We report the distance to the site's neighbours and change in volume per atom of 18 point defects in crystals that contain selenium. Each value was calculated with PBEsol, as implemented in VASP.

```
crystal	crystal structure	defect	mean distance to neighbours (Å)	change in volume (%)
Cd2TeSe	P-4m2	As-doped, −2.4% biaxial strain in the (001) plane, cell of 32 atoms	2.5718	-0.823
Sn4Se5S3	Cm	N-doped, cell of 24 atoms	2.1315	-3.536
La3CuGeSe7	P6_3	P-doped, cell of 24 atoms	2.2264	-1.281
ZnHgSe2	R3m	14.3% Ga, −1% biaxial strain in the (0001) plane	2.4377	-0.331
CdHg5SeS5	P3m1	20% Bi	2.8937	5.754
GaInSe2	P4/mmm	Sb-doped, cell of 32 atoms	2.8658	0.717
Na3AsSe3	P2_13	S-doped, cell of 28 atoms	2.2679	-0.930
Zn2Hg2SeS3	P3m1	Cl-doped, cell of 32 atoms	2.8345	2.707
CuRh2Se4	spinel	12.5% As	2.3916	-1.209
ZnSe	P6_3mc	Al-doped, cell of 36 atoms	2.4292	1.275
Hg2TeSe	R3m	Cu-doped, cell of 28 atoms	2.4564	-3.126
Li2Mg3As2Se	P4/mmm	P-doped, cell of 32 atoms	2.5528	0.034
TlMo6Se8	R-3	Br-doped, cell of 30 atoms	2.5493	0.597
Zn2CdSeS2	P3m1	Au-doped, cell of 24 atoms	2.4854	0.737
NbTl3Se2S2	Fmm2	12.5% P, −2.4% biaxial strain in the (001) plane	2.3811	-1.088
MgSe2	Pa-3	I-doped, cell of 24 atoms	2.8495	2.576
Ta4SeS	P4mm	Br-doped, cell of 24 atoms	3.1084	14.271
Cd3TeSeS	P3m1	P-doped, cell of 24 atoms	2.4879	-3.071
```

- Where the change in volume per atom is larger, the distance to the site's neighbours is usually larger too.
- Al-doped ZnSe departs from this trend. Its change in volume per atom is larger than that of As-doped Cd2TeSe (1.275 % against -0.823 %), yet its distance to the site's neighbours is smaller (2.4292 Å against 2.5718 Å).
- S-doped Na3AsSe3 and Cu-doped Hg2TeSe likewise do not follow the tendency. The change in volume per atom is larger for S-doped Na3AsSe3 (-0.930 %) than for Cu-doped Hg2TeSe (-3.126 %), whereas the distance to the site's neighbours is smaller for S-doped Na3AsSe3 (2.2679 Å) than for Cu-doped Hg2TeSe (2.4564 Å).
- Br-doped Ta4SeS has the largest distance to the site's neighbours in the table, and N-doped Sn4Se5S3 has the smallest distance to the site's neighbours.